**Crystals of space group P4_2/m, calculated density and volume per atom**

The table below lists the density and volume per atom of 7 crystals of space group P4_2/m, calculated with PBE in VASP 6.6.1. Unlike the other columns, the mean atomic mass followed directly from the formula. PBE typically overestimates volumes slightly, so its densities are slightly low.

| crystal | density (g/cm³) | volume per atom (Å³) | mean atomic mass (u) |
|---|---|---|---|
| PdPtSe2 | 9.277 | 20.6 | 114.9 |
| Pd3PtSe4 | 8.382 | 20.6 | 103.8 |
| PdS | 6.536 | 17.6 | 69.2 |
| Ge | 5.399 | 22.3 | 72.6 |
| Si | 2.584 | 18.1 | 28.1 |
| MgH2 | 1.421 | 10.2 | 8.8 |
| Li | 0.573 | 20.1 | 6.9 |

At the top of the range for density was PdPtSe2 with 9.277 g/cm³. At the bottom was Li with 0.573 g/cm³. As a tendency, a higher mean atomic mass went with a higher density in this table. An exception to this was found in Ge compared with PdS: 72.6 u against 69.2 u for the mean atomic mass, which is higher for Ge, but 5.399 g/cm³ against 6.536 g/cm³ for the density, which is lower for Ge. Although the atoms of Ge were heavier, it was the less dense of the two, because they took up more room: 22.3 Å³ per atom against 17.6 Å³ for PdS. The mean density was 8.065 g/cm³ among the 3 crystals that contain palladium and 2.494 g/cm³ among the rest.